Substitution energy and distance to the site's neighbours of silicon-doped crystals

For 13 silicon-doped crystals, the substitution energy and distance to the site's neighbours were calculated with PET-OMat-S. The calculations were run in UPET, and the results are collected in the table below.

```
crystal     crystal structure                                                               defect  substitution energy (eV)  mean distance to neighbours (Å)
Sc4Ge3                  I-43d                                           Si-doped, cell of 28 atoms                     0.290                           2.8534
TiTaAl6                P4/mmm                                           Si-doped, cell of 32 atoms                     0.154                           2.8143
TaGe2                  P6_222                                           Si-doped, cell of 27 atoms                    -0.242                           2.7792
HfMoC                    P31m                                           Si-doped, cell of 27 atoms                     1.619                           2.6446
AlIn5As2P4               P3m1                                           Si-doped, cell of 48 atoms                     1.361                           2.5616
SrZn2P2                 P-3m1                                           Si-doped, cell of 30 atoms                     1.842                           2.4721
SrAuAs                   Cmcm  Si-doped, +3% biaxial strain in the (10-10) plane, cell of 24 atoms                     0.817                           2.4634
Ge                    diamond                                           Si-doped, cell of 32 atoms                     0.074                           2.4442
Al4CoNi3                Im-3m                                           Si-doped, cell of 32 atoms                     0.289                           2.4260
Al2Ga3As5                 R3m                                           Si-doped, cell of 30 atoms                     1.326                           2.4165
Zn2GaCuS4               I-42m                                           Si-doped, cell of 32 atoms                     1.256                           2.1876
LaYAl2O6                  R32                                           Si-doped, cell of 40 atoms                     1.936                           1.8140
Al3Ga5N8                 P3m1                                           Si-doped, cell of 48 atoms                    -0.963                           1.7894
```

The substitution energy ranges from -0.963 eV for Si-doped Al3Ga5N8 to 1.936 eV for Si-doped LaYAl2O6. The distance to the site's neighbours and the substitution energy appear to vary independently of each other within this set. The distance to the site's neighbours hardly separates Si-doped Ge (2.4442 Å) from Si-doped Al2Ga3As5 (2.4165 Å). The substitution energy does, with 0.074 eV against 1.326 eV. The defects are neutral. Their energies refer to atoms exchanged with the pure elements.